For 16 crystals that contain nickel, the table reports the Fermi velocity and density of states near the Fermi level. These are calculated values: Quantum ESPRESSO 7.5 was used with LDA throughout. The crystal structures had been relaxed with PBEsol before these calculations were made.

```
crystal   structure  mean Fermi velocity (×10⁵ m/s)  DOS within 0.2 eV of the Fermi level (states/eV per atom)
Ni2PF          R-3m                             2.4                                                        0.4
BeNi      CsCl type                             4.6                                                        0.5
In2NiAu        P3m1                             5.6                                                        0.5
Ni2AsP        P-6m2                             5.6                                                        0.5
MgNi2Ge     Heusler                             6.0                                                        0.5
Fe2NiPt      I4/mmm                             4.2                                                        0.6
TaNiH          Amm2                             4.4                                                        0.7
TaAl2Ni      I4/mmm                             2.7                                                        0.8
CoNiCuSn      F-43m                             3.5                                                        0.9
FeCo2Ni        P2/m                             3.0                                                        0.9
FeCoNi2       I-4m2                             2.7                                                        1.0
CoNi           R-3m                             3.5                                                        1.1
MnNi2Pt        Pmm2                             2.2                                                        1.2
Mn2NiCu         R3m                             2.5                                                        1.2
Fe3Ni         Fm-3m                             2.0                                                        1.2
MnFeCoNi       Pmmm                             2.4                                                        1.5
```

- As a general tendency, the Fermi velocity is lower where the density of states near the Fermi level is higher.
- Not every pair follows the trend. TaNiH, whose density of states near the Fermi level is higher than that of Ni2PF (0.7 states/eV per atom versus 0.4 states/eV per atom), has a Fermi velocity of 4.4 ×10⁵ m/s, which is higher than the 2.4 ×10⁵ m/s found for Ni2PF.
- A further exception is CoNi compared with TaAl2Ni: CoNi has the higher density of states near the Fermi level (1.1 states/eV per atom against 0.8 states/eV per atom), yet its Fermi velocity of 3.5 ×10⁵ m/s is higher than the 2.7 ×10⁵ m/s found for TaAl2Ni.
- The highest density of states near the Fermi level in the table belongs to MnFeCoNi, at 1.5 states/eV per atom. The lowest belongs to Ni2PF, at 0.4 states/eV per atom.
- The mean density of states near the Fermi level is 1.3 states/eV per atom for the 3 crystals that contain manganese and 0.7 states/eV per atom for all the others.